Listed in the table are the minimum direct gap and effective electron mass of 9 crystals of three elements, computed with WC using the ABINIT code. Before these calculations, the structures had been relaxed with another method, PBEsol. The mean atomic mass in the table is not a calculated result. It follows directly from the chemical formula.

```json
[
  {"crystal": "CsSrI3 (Cm)", "mean atomic mass (u)": 120, "minimum direct gap (eV)": 3.965, "electron mass (mₑ)": 0.33},
  {"crystal": "CsPbBr3 (cubic perovskite)", "mean atomic mass (u)": 116, "minimum direct gap (eV)": 1.435, "electron mass (mₑ)": 0.19},
  {"crystal": "CsSrBr3 (Cm)", "mean atomic mass (u)": 92, "minimum direct gap (eV)": 4.475, "electron mass (mₑ)": 0.36},
  {"crystal": "ZnCdSe2 (P-4m2)", "mean atomic mass (u)": 84, "minimum direct gap (eV)": 0.682, "electron mass (mₑ)": 0.07},
  {"crystal": "BaLiAs (P-6m2)", "mean atomic mass (u)": 73, "minimum direct gap (eV)": 0.489, "electron mass (mₑ)": 0.11},
  {"crystal": "Zr2SN2 (P-3m1)", "mean atomic mass (u)": 49, "minimum direct gap (eV)": 1.581, "electron mass (mₑ)": 0.42},
  {"crystal": "Mg3SbH3 (Pm-3m)", "mean atomic mass (u)": 28, "minimum direct gap (eV)": 1.608, "electron mass (mₑ)": 0.23},
  {"crystal": "Mg3AsH3 (Pm-3m)", "mean atomic mass (u)": 22, "minimum direct gap (eV)": 2.204, "electron mass (mₑ)": 0.25},
  {"crystal": "Mg3H3N (Pm-3m)", "mean atomic mass (u)": 13, "minimum direct gap (eV)": 3.546, "electron mass (mₑ)": 0.45}
]
```

As a rule, though not without exceptions, the crystals whose minimum direct gap is larger also have a larger effective electron mass. CsSrI3 and Zr2SN2 are an example that does not fit. Although the minimum direct gap of CsSrI3 is larger (3.965 eV, versus 1.581 eV for Zr2SN2), its effective electron mass is smaller (0.33 mₑ, versus 0.42 mₑ).

A similar minimum direct gap does not guarantee a similar effective electron mass. Zr2SN2 has 1.581 eV and Mg3SbH3 has 1.608 eV, yet their effective electron mass values are 0.42 mₑ and 0.23 mₑ. Of all the crystals in the table, Mg3H3N has the largest effective electron mass, at 0.45 mₑ, and ZnCdSe2 the smallest effective electron mass, at 0.07 mₑ.